## Point defects in crystals that contain indium: distance to the site's neighbours and change in volume per atom

This table collects the calculated distance to the site's neighbours and change in volume per atom of 9 point defects in crystals that contain indium. All values come from PET-OMat-S calculations carried out in UPET.

\begin{tabular}{lrrrr}
\hline
crystal & crystal structure & defect & mean distance to neighbours (Å) & change in volume (\%) \\
\hline
ZnIn4CdS8 & I-4m2 & Pb-doped, cell of 28 atoms & 2.809 & 1.815 \\
Y4AlInN6 & P3m1 & 16.7\% C & 2.435 & 1.760 \\
AlIn2N3 & P-3m1 & 25\% Sn & 2.327 & 1.917 \\
InAlN2 & P3m1 & P-doped, cell of 36 atoms & 2.356 & 3.396 \\
AlInCu & Ima2 & 25\% Zn & 2.806 & -0.628 \\
ScAlInN3 & P3m1 & Zn-doped, −1.5\% biaxial strain in the (0001) plane, cell of 24 atoms & 2.278 & -0.804 \\
In2S3 & R-3c & Ti-doped, cell of 40 atoms & 2.495 & -0.932 \\
Ga2In2AsP3 & Cmm2 & S-doped, cell of 32 atoms & 2.577 & -0.363 \\
GaInSb2 & P3m1 & Sn-doped, cell of 36 atoms & 2.865 & 0.425 \\
\hline
\end{tabular}

In this table the change in volume per atom and the distance to the site's neighbours show no clear relation. The values of distance to the site's neighbours span the interval between Zn-doped ScAlInN3, with 2.278 Å, and Sn-doped GaInSb2, with 2.865 Å. The mean distance to the site's neighbours is 2.349 Å for the 4 crystals that contain nitrogen and 2.710 Å for the remainder.